## Crystals that contain cobalt, degree of spin polarisation near the Fermi level and elastic constant C33

The table holds the degree of spin polarisation near the Fermi level and elastic constant C33 of 8 crystals that contain cobalt. All values are my own calculations with PBEsol, run in the unnamed plane-wave code.

| crystal | structure | degree of spin polarisation (%) | C33 (GPa) |
|---|---|---|---|
| AlCo2Ag | P4/mmm | 78.2 | 200 |
| Mn4Co3Pt | P4/mmm | 77.1 | 310 |
| MnCo5Pd2 | I4/mmm | 45.6 | 271 |
| TiAlCo2 | P4/mmm | 22.7 | 272 |
| Mn4Co3Ni | P4/mmm | 60.0 | 295 |
| Mn2CoIrGe2 | P-6m2 | 3.9 | 270 |
| AlCoCuRu | P4mm | 38.5 | 272 |
| NbCo6Mo | P4/mmm | 15.1 | 351 |

The highest degree of spin polarisation near the Fermi level here belongs to AlCo2Ag, at 78.2 %. At the other end is Mn2CoIrGe2, with 3.9 %. Knowing the degree of spin polarisation near the Fermi level of a crystal in this table tells me little about its elastic constant C33. AlCo2Ag and Mn4Co3Pt are almost equal in degree of spin polarisation near the Fermi level, at 78.2 % and 77.1 %. Their elastic constants C33, 200 GPa and 310 GPa, are not.